The table below collects the outward shift of the neighbours, maximum shift of a host atom, defect formation energy and density of states near the Fermi level of 9 point defects in crystals that contain carbon, all of which were calculated at the PBE level with VASP 6.6.1.

| crystal | crystal structure | defect | mean outward shift of neighbours (Å) | max. shift of a host atom (Å) | defect formation energy (eV) | DOS within 0.4 eV of the Fermi level (states/eV per atom) |
|---|---|---|---|---|---|---|
| ZrHf3CN3 | I4mm | C vacancy, cell of 31 atoms | 0.049 | 0.055 | 2.04 | 0.31 |
| NbAlWC | P-6m2 | Nb-on-W antisite, cell of 32 atoms | 0.018 | 0.058 | -1.22 | 0.43 |
| VAlC2 | P3m1 | C vacancy (next to 1 Al and 3 V), cell of 31 atoms | 0.006 | 0.064 | 0.05 | 0.28 |
| LiBC5 | Amm2 | B-on-C antisite (site 1 of 3), cell of 28 atoms | 0.060 | 0.066 | 1.06 | 0.07 |
| Ti2TaNbC4 | P2/m | Nb vacancy, cell of 31 atoms | 0.046 | 0.081 | 5.94 | 0.28 |
| HfTa2C3 | P-3m1 | Hf vacancy, cell of 23 atoms | 0.057 | 0.088 | 5.99 | 0.26 |
| Ti3CN2 | P-3m1 | Ti vacancy (next to 3 C and 3 N), cell of 23 atoms | 0.069 | 0.096 | 5.29 | 0.25 |
| HfTi2CN2 | P3m1 | C vacancy, cell of 23 atoms | 0.069 | 0.099 | 1.38 | 0.37 |
| YNbC2 | R-3m | C vacancy, cell of 27 atoms | 0.112 | 0.200 | 0.10 | 0.27 |

The C vacancy in ZrHf3CN3 has the smallest maximum shift of a host atom in the table, 0.055 Å, whereas that of the C vacancy in YNbC2, 0.200 Å, is the largest. In most of these crystals a larger outward shift of the neighbours is matched by a larger maximum shift of a host atom, although this holds as a tendency rather than a rule. One departure from the trend concerns the C vacancy in ZrHf3CN3 and the C vacancy in VAlC2. Although the outward shift of the neighbours of the C vacancy in ZrHf3CN3 is larger, at 0.049 Å compared with 0.006 Å, its maximum shift of a host atom is smaller, 0.055 Å against 0.064 Å.